Using VASP at the PBEsol level, we obtained the gap between filled and empty levels, maximum atomic spin moment and distance to the site's neighbours of 8 point defects in crystals that contain hafnium, as listed below.

| crystal | crystal structure | defect | gap between filled and empty levels (eV) | max. spin moment of an atom (μB) | mean distance to neighbours (Å) |
|---|---|---|---|---|---|
| HfGeO4 | I4_1/a | Ga-doped, cell of 24 atoms | 0.000 | 0.1 | 1.86 |
| ZrHfGe2O8 | I-4 | 25% Ga | 0.000 | 0.1 | 1.86 |
| Zr3HfO8 | Amm2 | La-doped, cell of 24 atoms | 0.000 | 0.1 | 2.39 |
| Zr2HfTiO8 | P-42m | La-doped, cell of 24 atoms | 0.000 | 0.1 | 2.45 |
| Ba2HfTiO6 | P4mm | As-doped, cell of 30 atoms | 0.232 | 0.3 | 2.56 |
| HfTi3O8 | P2/m | 6.25% Cl | 0.033 | 0.4 | 2.37 |
| HfO2 | P2_12_12 | 6.25% N | 1.141 | 0.5 | 2.16 |
| HfSnO4 | Pmn2_1 | 6.25% N | 0.505 | 0.5 | 2.13 |

Crystals with a larger gap between filled and empty levels tend to have a larger maximum atomic spin moment as well. For As-doped Ba2HfTiO6 and HfTi3O8 with 6.25% Cl, the trend does not hold: the gap between filled and empty levels is 0.232 eV for As-doped Ba2HfTiO6 and 0.033 eV for HfTi3O8 with 6.25% Cl, whereas the maximum atomic spin moment is 0.3 μB and 0.4 μB, respectively, so the maximum atomic spin moment of As-doped Ba2HfTiO6 is smaller.